**Computed gap between filled and empty levels and maximum atomic spin moment of point defects in crystals that contain oxygen**

This table covers 13 point defects in crystals that contain oxygen. The gap between filled and empty levels and maximum atomic spin moment shown for each were calculated with HSE06, with VASP 6.6.1 as the code.

| crystal | crystal structure | defect | gap between filled and empty levels (eV) | max. spin moment of an atom (μB) |
|---|---|---|---|---|
| HfO2 | P4_2/nmc | 25% Co | 2.013 | 3.3 |
| LiLa2FeO6 | R-3 | 16.7% S | 0.907 | 3.2 |
| Ta2O5 | Pmmn | 25% Mn | 1.084 | 2.8 |
| Li3PO4 | Pmn2_1 | N-doped, cell of 32 atoms | 2.730 | 0.6 |
| Ba2LaTaO6 | R-3 | N-doped, cell of 30 atoms | 2.031 | 0.5 |
| Y2CN2O2 | P6_3/mmc | C vacancy, cell of 41 atoms | 2.338 | 0.5 |
| CaTa4O11 | P6_322 | Hf-doped, cell of 32 atoms | 1.975 | 0.4 |
| SrAl4O7 | C2/c | P-doped, cell of 24 atoms | 1.904 | 0.3 |
| SnO2 | Pbcn | Cd-doped, cell of 24 atoms | 0.945 | 0.3 |
| Sr2SnO4 | Cmce | P-doped, cell of 28 atoms | 1.300 | 0.3 |
| SiO2 | P4_12_12 | H-doped, cell of 48 atoms | 2.932 | 0.3 |
| Li2O | antifluorite | Hg-doped, cell of 48 atoms | 1.365 | 0.2 |
| YGaO3 | P6_3cm | Cd-doped, cell of 30 atoms | 1.102 | 0.2 |

The gap between filled and empty levels is largest for H-doped SiO2 (2.932 eV) and smallest for LiLa2FeO6 with 16.7% S (0.907 eV). The maximum atomic spin moment and the gap between filled and empty levels appear unrelated in this table, at least in any clear way.